**Calculated outward shift of the neighbours and maximum shift of a host atom of point defects in crystals that contain bismuth**

The values in the table below are the outward shift of the neighbours and maximum shift of a host atom of 15 point defects in crystals that contain bismuth, calculated with MACE-MPA-0 using MACE 0.3.16.

```
crystal    crystal structure                                                       defect  mean outward shift of neighbours (Å)  max. shift of a host atom (Å)
GaBi             zinc blende                                 Bi vacancy, cell of 31 atoms                                −0.803                            0.8
TiMoBi2O8                 C2                   Bi vacancy (site 2 of 2), cell of 23 atoms                                 0.245                            0.5
FeBiSO2                 P4mm                          Bi-on-Fe antisite, cell of 30 atoms                                 0.193                            0.4
Sc2FeBiO6                 R3                                 Fe vacancy, cell of 39 atoms                                 0.318                            0.4
CrBiO3                   R32                    O vacancy (6-fold site), cell of 29 atoms                                −0.064                            0.4
SnBiSbS4                   –            S vacancy (next to 3 Bi), sheet, cell of 27 atoms                                −0.033                            0.3
SiBiTe3                    –                   Si-on-Bi antisite, sheet, cell of 30 atoms                                −0.305                            0.3
InBiSbAs                 R3m                          As-on-Bi antisite, cell of 28 atoms                                −0.228                            0.3
BiSbO4                  Cmmm                                 Bi vacancy, cell of 23 atoms                                 0.011                            0.2
BiSbTe2Se                  –  Se vacancy (next to 2 Bi and 4 Sb), sheet, cell of 19 atoms                                −0.115                            0.2
KBi2             cubic Laves                                 Bi vacancy, cell of 23 atoms                                 0.008                            0.2
PtBi               NiAs type                                 Bi vacancy, cell of 47 atoms                                 0.073                            0.1
Bi4Sb2Te9                  –                   Bi-on-Sb antisite, sheet, cell of 30 atoms                                 0.064                            0.1
LuNiBi          half-Heusler                                 Bi vacancy, cell of 23 atoms                                 0.087                            0.1
LiMgBi          half-Heusler                          Li-on-Mg antisite, cell of 24 atoms                                −0.038                            0.1
```

No crystal in the table has an outward shift of the neighbours above that of the Fe vacancy in Sc2FeBiO6, which is 0.318 Å, or below that of the Bi vacancy in GaBi, which is −0.803 Å. Sorting the table by maximum shift of a host atom does not bring the outward shift of the neighbours into any recognisable order. Among the crystals that contain oxygen, of which there are 5, the mean outward shift of the neighbours comes to 0.141 Å. The other crystals have a mean of −0.129 Å.